FLEUR calculations with PBEsol gave the minimum direct gaps of the 12 crystals that contain yttrium in the table. Before the property calculations, each structure was relaxed with r2SCAN. The mean atomic mass is given by the formula rather than calculated.

| crystal | structure | minimum direct gap (eV) | mean atomic mass (u) |
|---|---|---|---|
| LaYAl2O6 | R3 | 4.1 | 37.78 |
| YSc4InN6 | P2/m | 0.5 | 38.97 |
| YNbO4 | I-4m2 | 2.4 | 40.97 |
| YNbO4 | Cmmm | 2.4 | 40.97 |
| YOF | R-3m | 4.9 | 41.30 |
| YSc2InN4 | C2/m | 1.2 | 43.71 |
| LaYMgO4 | I4mm | 2.8 | 45.16 |
| Y3AlInN5 | R3m | 1.4 | 47.86 |
| YGaP2 | P-4m2 | 0.4 | 55.14 |
| LaYO3 | C2/m | 4.1 | 55.16 |
| Y2Tl2S3O | Pm | 1.8 | 87.34 |
| YSb | zinc blende | 1.4 | 105.33 |

Here the mean atomic mass gives no clear indication of the minimum direct gap. The minimum direct gap ranges from 0.4 eV for YGaP2 to 4.9 eV for YOF.